Calculated distance to the site's neighbours and gap between filled and empty levels of titanium-doped crystals that contain oxygen

For 7 titanium-doped crystals that contain oxygen, the distance to the site's neighbours and gap between filled and empty levels were calculated with PBE in Quantum ESPRESSO and are given in the table.

```
crystal    crystal structure                      defect  mean distance to neighbours (Å)  gap between filled and empty levels (eV)
ZrHfO4                  Cmmm  Ti-doped, cell of 24 atoms                           2.0110                                     2.692
VO                      R-3m  Ti-doped, cell of 32 atoms                           2.1927                                     0.000
CrCuGe2O6                 R3  Ti-doped, cell of 40 atoms                           2.0507                                     0.000
Zr3HfO8                P-42m  Ti-doped, cell of 24 atoms                           1.8848                                     3.478
VAl3O6                    R3  Ti-doped, cell of 40 atoms                           2.0036                                     0.000
TaInSi2O8              I-4m2  Ti-doped, cell of 48 atoms                           2.1755                                     0.192
HfO2                P4_2/nmc  Ti-doped, cell of 24 atoms                           1.8890                                     3.516
```

Of all entries, Ti-doped VO has the largest distance to the site's neighbours (2.1927 Å) and Ti-doped Zr3HfO8 the smallest distance to the site's neighbours (1.8848 Å). In general, the gap between filled and empty levels is smaller where the distance to the site's neighbours is larger. Compared with Ti-doped VAl3O6, Ti-doped TaInSi2O8 goes against the tendency. Its distance to the site's neighbours is larger (2.1755 Å against 2.0036 Å), but its gap between filled and empty levels is larger (0.192 eV against 0.000 eV). Although Ti-doped ZrHfO4 and Ti-doped VAl3O6 are close in distance to the site's neighbours (2.0110 Å against 2.0036 Å), their gaps between filled and empty levels are 2.692 eV and 0.000 eV. The 3 crystals that contain hafnium have a mean distance to the site's neighbours of 1.9283 Å. The others have a mean distance to the site's neighbours of 2.1056 Å.